Computed band gaps across crystals that contain cadmium

For 11 crystals that contain cadmium, we calculated band gaps with LDA, using VASP 6.6.1. The results are given in the following table. These calculations start from structures that had previously been relaxed with PBE. Unlike the other columns, the mean atomic mass is taken from the formula and not from the calculations.

```
crystal     structure  mean atomic mass (u)  band gap (eV)
CdF2             Pnma                 50.14            2.5
BaCdSeO            Pm                 86.18            0.2
Cd2BiAsTe6       P31m                127.43            0.0
Zn2CdSe2S          Cm                 72.20            0.7
CdHg5S6            Pm                108.98            0.0
In2CdSe4          I-4                 93.99            0.8
Mn5CdTe6         C2/m                 96.06            0.0
CdRuBiP           R3m                113.36            0.0
V2Cd2O7          C2/m                 39.88            2.3
MgCd2HgTe4       Amm2                120.01            0.2
CsCdI2Cl         Pmmm                106.91            1.4
```

When the crystals are compared pairwise, the one with the higher mean atomic mass mostly has the smaller band gap. Against this trend, MgCd2HgTe4 has a higher mean atomic mass than Mn5CdTe6 (120.01 u versus 96.06 u), and still the band gap of MgCd2HgTe4 is larger: 0.2 eV against 0.0 eV. A similar mean atomic mass does not imply a similar band gap here. For CdHg5S6 the mean atomic mass is 108.98 u and the band gap 0.0 eV, for CsCdI2Cl the mean atomic mass is 106.91 u and the band gap 1.4 eV. As is usual for LDA, the calculated band gaps are likely smaller than measured ones. These calculations say nothing about whether all of the crystals can be made, and some of them have so far been described only on paper.